Crystals of four elements: elastic constant C33, elastic constant C44 and effective electron mass

The following table holds calculated values. It gives the elastic constant C33, elastic constant C44 and effective electron mass for 11 crystals of four elements. The calculations used PBEsol in the unnamed code.

| crystal | structure | C33 (GPa) | C44 (GPa) | electron mass (mₑ) |
|---|---|---|---|---|
| Al2In4As5P | P3m1 | 126.41 | 24.49 | 0.03 |
| Zn2Cd2SeS3 | P3m1 | 117.85 | 18.88 | 0.12 |
| GaCd2AgS4 | I-42m | 79.05 | 26.99 | 0.12 |
| GaAuSiSe4 | I-4 | 59.61 | 26.71 | 0.14 |
| CdAg2SiS4 | I-42m | 85.65 | 23.31 | 0.17 |
| Al3GaInN5 | R3m | 396.73 | 76.67 | 0.23 |
| InSb2BrO4 | P4/mmm | 87.57 | 25.42 | 0.24 |
| Sc2Ga5InN8 | P-42m | 228.72 | 90.96 | 0.24 |
| HfTiPb2O6 | P4/mmm | 328.45 | 82.48 | 0.26 |
| Lu2AlGaO6 | R3 | 250.14 | 76.35 | 0.36 |
| Hf2SiGeO8 | I-4 | 345.67 | 81.25 | 1.23 |

As a rule, a higher elastic constant C44 goes with a larger effective electron mass in this table. GaCd2AgS4 and CdAg2SiS4 form an exception. GaCd2AgS4 has the higher elastic constant C44 of the two, with 26.99 GPa against 23.31 GPa. Its effective electron mass, however, is smaller, with 0.12 mₑ against 0.17 mₑ. In elastic constant C44, HfTiPb2O6 and Hf2SiGeO8 hardly differ (82.48 GPa and 81.25 GPa). In effective electron mass they differ clearly (0.26 mₑ and 1.23 mₑ).